# Crystals that contain titanium: density, formation energy and mean nearest-neighbour distance

Below are 17 crystals that contain titanium. For each, the table gives density, formation energy and mean nearest-neighbour distance, calculated with MACE-MPA-0 in MACE 0.3.16.

| crystal | structure | density (g/cm³) | formation energy (eV/atom) | mean nearest-neighbour distance (Å) |
|---|---|---|---|---|
| TiSiO4 | P6_3mc | 1.86 | −3.04 | 1.658 |
| Hf4TiSi2SnO16 | P-4m2 | 6.88 | −3.13 | 1.823 |
| ZrTi2SnO8 | P-4m2 | 5.40 | −2.77 | 1.980 |
| Sr4ZrHfTi2O12 | Pmm2 | 5.53 | −3.36 | 2.080 |
| TiNbB2 | Amm2 | 6.10 | −0.85 | 2.119 |
| Ti2CN | Pmmm | 5.12 | −1.36 | 2.123 |
| SrMgHfTiO6 | Pmmm | 5.64 | −3.04 | 2.136 |
| HfTiSnPbO6 | F-43m | 8.09 | −2.52 | 2.164 |
| Ti3WC4 | Pm-3m | 7.68 | −0.71 | 2.165 |
| La2Ti2TeO5 | P4/mmm | 6.01 | −2.67 | 2.240 |
| Ti4AlInO2 | P-6m2 | 5.56 | −1.44 | 2.308 |
| ZrTiSeS3 | Amm2 | 3.90 | −1.23 | 2.470 |
| Ti6Si2B | P-62m | 4.47 | −0.66 | 2.499 |
| TiWSi2 | Imm2 | 8.23 | −0.26 | 2.547 |
| TiPtSi | half-Heusler | 8.75 | −0.95 | 2.556 |
| TiW3 | Ama2 | 15.40 | 0.06 | 2.586 |
| Ti5Te8 | C2/m | 6.14 | −0.76 | 2.767 |

As a rule, a higher formation energy goes with a larger mean nearest-neighbour distance. Some crystals may not follow it. Take TiNbB2 and La2Ti2TeO5. TiNbB2 has the higher formation energy, −0.85 eV/atom against −2.67 eV/atom. But its mean nearest-neighbour distance is smaller, 2.119 Å against 2.240 Å.